# Results for crystals of space group C2/m that contain oxygen: band gap and effective electron mass

We calculated the band gap and effective electron mass of 9 crystals of space group C2/m that contain oxygen with PBE. The runs were done in VASP. The table below collects the results. We list the mean atomic mass for reference. It derives from the formula, not from the calculations.

| crystal | band gap (eV) | electron mass (mₑ) | mean atomic mass (u) |
|---|---|---|---|
| Ba2LaNbO6 | 3.133 | 0.843 | 60.2 |
| LiHf2BiO6 | 3.246 | 1.570 | 66.9 |
| Li3SbAs2O6 | 0.600 | 0.417 | 32.4 |
| Li5SbO5 | 2.964 | 0.546 | 21.5 |
| YTaO4 | 3.765 | 1.087 | 55.6 |
| Y2Si2O7 | 4.870 | 0.522 | 31.5 |
| KHf2BiO6 | 3.058 | 1.367 | 70.1 |
| Y4AsClO4 | 0.426 | 0.387 | 53.0 |
| Zn2Al2GaInO8 | 2.340 | 0.259 | 35.5 |

At 1.570 mₑ, LiHf2BiO6 shows the largest effective electron mass of the set. Zn2Al2GaInO8 shows the smallest, with 0.259 mₑ. Crystals with a higher mean atomic mass tend to have a larger effective electron mass. The trend is not strict. The trend does not hold for Y4AsClO4 and Li5SbO5. Y4AsClO4 has a mean atomic mass of 53.0 u, which is higher than the 21.5 u of Li5SbO5. Its effective electron mass of 0.387 mₑ is still smaller than the 0.546 mₑ of Li5SbO5. The trend likewise fails for Zn2Al2GaInO8 and Y2Si2O7. With 35.5 u against 31.5 u, Zn2Al2GaInO8 has the higher mean atomic mass. The effective electron mass of Zn2Al2GaInO8 (0.259 mₑ) is still smaller than that of Y2Si2O7 (0.522 mₑ).